All values of change in volume per atom, substitution energy and distance to the site's neighbours in this table come from PBE calculations performed with GPAW 26.7.0 on 15 germanium-doped crystals.

```
crystal      crystal structure                      defect  change in volume (%)  substitution energy (eV)  mean distance to neighbours (Å)
In2BAs2P                 I-4m2  Ge-doped, cell of 30 atoms                  3.68                    −1.603                            2.680
Li4Ga2PdPt                 R3m  Ge-doped, cell of 32 atoms                 −0.20                     0.045                            2.609
Na3PSe4                P-42_1c  Ge-doped, cell of 32 atoms                  0.15                     0.270                            2.387
VAl3                    I4/mmm  Ge-doped, cell of 36 atoms                 −0.09                     0.472                            2.769
La6GaAs                 P4/mmm  Ge-doped, cell of 32 atoms                  0.35                     0.671                            3.458
Li6LaYBi4                 P2/m  Ge-doped, cell of 24 atoms                 −2.55                     0.738                            3.011
Co3RhSi4                    R3  Ge-doped, cell of 32 atoms                  0.76                     0.794                            2.642
Ga3Sb2As                  P3m1  Ge-doped, cell of 24 atoms                 −0.13                     0.861                            2.510
Ga2SbAs                   Pmm2  Ge-doped, cell of 24 atoms                 −0.27                     0.920                            2.490
NbReSi                   P-62m  Ge-doped, cell of 27 atoms                  1.39                     1.030                            2.581
Al2In3As3P2                R3m  Ge-doped, cell of 30 atoms                 −0.43                     1.090                            2.479
AlGa2As3                 I-4m2  Ge-doped, cell of 30 atoms                  1.31                     1.613                            2.531
Al3AsP2                     Cm  Ge-doped, cell of 24 atoms                  0.42                     1.888                            2.478
Si3N4                   P6_3/m  Ge-doped, cell of 28 atoms                  3.25                     2.464                            2.330
ScAlN2                    R-3m  Ge-doped, cell of 28 atoms                  0.25                     3.728                            2.082
```

Crystals with a higher substitution energy tend to have a smaller distance to the site's neighbours. One deviation concerns Ge-doped NbReSi and Ge-doped Na3PSe4, where the substitution energy is higher for Ge-doped NbReSi (1.030 eV, compared with 0.270 eV for Ge-doped Na3PSe4) but the distance to the site's neighbours of Ge-doped NbReSi (2.581 Å) is larger than that of Ge-doped Na3PSe4 (2.387 Å). Among these crystals, Ge-doped ScAlN2 has the highest substitution energy, 3.728 eV, and Ge-doped In2BAs2P the lowest substitution energy, −1.603 eV.

All defects are treated as neutral. Their energies are given for atoms exchanged with the pure elements.